Calculated shear modulus, mean nearest-neighbour distance and longitudinal speed of sound of crystals of four elements

For 14 crystals of four elements, the shear modulus, mean nearest-neighbour distance and longitudinal speed of sound were calculated with MACE-MPA-0. The program used was MACE 0.3.16. The table below shows the results.

| crystal | structure | shear modulus (GPa) | mean nearest-neighbour distance (Å) | longitudinal speed of sound (km/s) |
|---|---|---|---|---|
| LiMgOs2O6 | R32 | 54.63 | 1.95 | 5.464 |
| La2ZrTiO7 | Cmc2_1 | 44.34 | 2.05 | 5.554 |
| Ti2Mo2CN | I-4m2 | 84.40 | 2.05 | 6.430 |
| Cd2Co3Ni3C2 | Pmmm | 66.81 | 2.07 | 5.363 |
| Sc2ZrPbO6 | Pmn2_1 | 63.63 | 2.14 | 6.087 |
| Ba2TaAsO6 | Fm-3m | 60.68 | 2.22 | 5.594 |
| HfTaWC3 | Imm2 | 198.67 | 2.23 | 6.593 |
| CoNiPtSi6 | I4mm | 36.85 | 2.35 | 5.784 |
| Ni2Ir3RuSi3 | P3m1 | 36.81 | 2.38 | 4.606 |
| Al4Ga2As5P | P3m1 | 34.38 | 2.46 | 5.659 |
| Fe4CoNi4Pt | Pm | 78.20 | 2.52 | 5.388 |
| Al2Ga2Sb3As | Pm | 26.72 | 2.59 | 4.371 |
| MgHgSn2As4 | I-4 | 13.01 | 2.66 | 3.425 |
| BaNa3Sr2P3 | Amm2 | 25.79 | 3.03 | 4.752 |

HfTaWC3 has the highest shear modulus, 198.67 GPa. MgHgSn2As4 has the lowest, 13.01 GPa. The shear modulus and the longitudinal speed of sound tend to rise together: a higher shear modulus usually goes with a higher longitudinal speed of sound.

Cd2Co3Ni3C2 and CoNiPtSi6 do not follow this tendency. Cd2Co3Ni3C2 has the higher shear modulus (66.81 GPa against 36.85 GPa), but its longitudinal speed of sound is lower (5.363 km/s against 5.784 km/s). Fe4CoNi4Pt and Al4Ga2As5P break the tendency too. The shear modulus of Fe4CoNi4Pt is higher, at 78.20 GPa compared with 34.38 GPa for Al4Ga2As5P, but its longitudinal speed of sound is lower, at 5.388 km/s compared with 5.659 km/s. Split the table in two groups. The 3 crystals that contain carbon have a mean shear modulus of 116.63 GPa, and all others have a mean of 43.19 GPa.